# A table of work function, density of states near the Fermi level and surface energy for films that contain phosphorus

The following table gives calculated values for the work function, density of states near the Fermi level and surface energy of 14 films that contain phosphorus. The calculations were carried out in CP2K 2026.2 with PBE.

```
crystal,crystal structure,film,work function (eV),DOS within 0.2 eV of the Fermi level (states/eV per atom),surface energy (J/m²)
RuMoP(10-10),P-62m,21.0 Å,3.8,0.91,2.482
Hf2PN(11-20),R-3m,6.8 Å,3.9,0.40,1.708
Pb2PF(11-20),R-3m,6.2 Å,4.2,0.28,0.563
In2SbP(11-20),R-3m,8.0 Å,4.2,0.44,0.463
NiPb3P4(100),I-42m,5.9 Å,4.3,0.67,0.251
NbVP2(010),Imm2,6.6 Å,4.4,0.64,2.171
Ta2AsP(11-20),P-6m2,10.1 Å,4.4,0.47,2.264
CoWP(010),Pnma,3.8 Å,4.5,1.03,2.297
ScP(001),rock salt,15.9 Å,4.6,0.11,0.762
MoP(11-20),WC type,6.5 Å,4.7,0.78,2.337
NbVAsP(100),Imm2,6.6 Å,4.7,0.88,2.243
WP(100),Pnma,8.6 Å,4.9,0.56,2.240
WP2(010),Cmc2_1,22.2 Å,5.1,0.29,1.433
NbPS(001),Immm,11.9 Å,5.2,0.31,1.236
```

- Broadly speaking, the density of states near the Fermi level increases with the surface energy in this set, so that a higher surface energy generally means a higher density of states near the Fermi level.
- The trend does not hold for Hf2PN(11-20) and NiPb3P4(100). Although the surface energy of Hf2PN(11-20) is higher (1.708 J/m² compared with 0.251 J/m²), its density of states near the Fermi level of 0.40 states/eV per atom is lower than the 0.67 states/eV per atom of NiPb3P4(100).
- Among these crystals, the density of states near the Fermi level is highest for CoWP(010) and lowest for ScP(001), with values of 1.03 states/eV per atom and 0.11 states/eV per atom respectively.